## Maximum atomic spin moment and maximum gap near the Fermi level across a set of point defects in crystals that contain magnesium

For this exercise we calculated the maximum atomic spin moment and maximum gap near the Fermi level of 11 point defects in crystals that contain magnesium with HSE06, using VASP, and collected the results in the table. We did not relax the structures again, since they had already been relaxed with r2SCAN.

```json
[
  {"crystal": "MgSiO3", "crystal structure": "Cmcm", "defect": "In-doped, cell of 60 atoms", "max. spin moment of an atom (μB)": 0.062, "max. gap near the Fermi level (eV)": 6.12},
  {"crystal": "MgAl2O4", "crystal structure": "Cmcm", "defect": "Na-doped, cell of 42 atoms", "max. spin moment of an atom (μB)": 0.320, "max. gap near the Fermi level (eV)": 5.65},
  {"crystal": "Mg2SiSnO6", "crystal structure": "R3", "defect": "Al-doped, cell of 40 atoms", "max. spin moment of an atom (μB)": 0.071, "max. gap near the Fermi level (eV)": 5.13},
  {"crystal": "MgMnO2", "crystal structure": "C2/m", "defect": "Fe-doped, cell of 32 atoms", "max. spin moment of an atom (μB)": 4.533, "max. gap near the Fermi level (eV)": 3.31},
  {"crystal": "MgMoO4", "crystal structure": "P2/c", "defect": "V-doped, cell of 24 atoms", "max. spin moment of an atom (μB)": 0.314, "max. gap near the Fermi level (eV)": 2.88},
  {"crystal": "Mg3Te2Se", "crystal structure": "I-4m2", "defect": "16.7% Mn", "max. spin moment of an atom (μB)": 4.498, "max. gap near the Fermi level (eV)": 2.72},
  {"crystal": "Mg3Zn5S8", "crystal structure": "Pm", "defect": "Zn vacancy (site 5 of 5), cell of 31 atoms", "max. spin moment of an atom (μB)": 0.359, "max. gap near the Fermi level (eV)": 2.59},
  {"crystal": "MgRhF6", "crystal structure": "R-3", "defect": "Sb-doped, cell of 32 atoms", "max. spin moment of an atom (μB)": 0.507, "max. gap near the Fermi level (eV)": 2.49},
  {"crystal": "MgCr4CoO8", "crystal structure": "F-43m", "defect": "6.25% N", "max. spin moment of an atom (μB)": 2.909, "max. gap near the Fermi level (eV)": 1.96},
  {"crystal": "MgGeP2", "crystal structure": "I-42d", "defect": "10% Ag", "max. spin moment of an atom (μB)": 0.137, "max. gap near the Fermi level (eV)": 1.35},
  {"crystal": "MgSiP2", "crystal structure": "I-42d", "defect": "Ge-doped, cell of 40 atoms", "max. spin moment of an atom (μB)": 0.291, "max. gap near the Fermi level (eV)": 1.10}
]
```

Of the crystals in the table, In-doped MgSiO3 has the largest maximum gap near the Fermi level, 6.12 eV, and Ge-doped MgSiP2 has the smallest, 1.10 eV. The maximum gap near the Fermi level does not follow the maximum atomic spin moment in any recognisable way in this set.

Split the table into the 6 crystals that contain oxygen and the rest. The mean maximum gap near the Fermi level is 4.17 eV in the first group and 2.05 eV in the second. Compare Na-doped MgAl2O4 and V-doped MgMoO4. The maximum atomic spin moment hardly differs (0.320 μB against 0.314 μB), while the maximum gap near the Fermi level differs clearly (5.65 eV against 2.88 eV).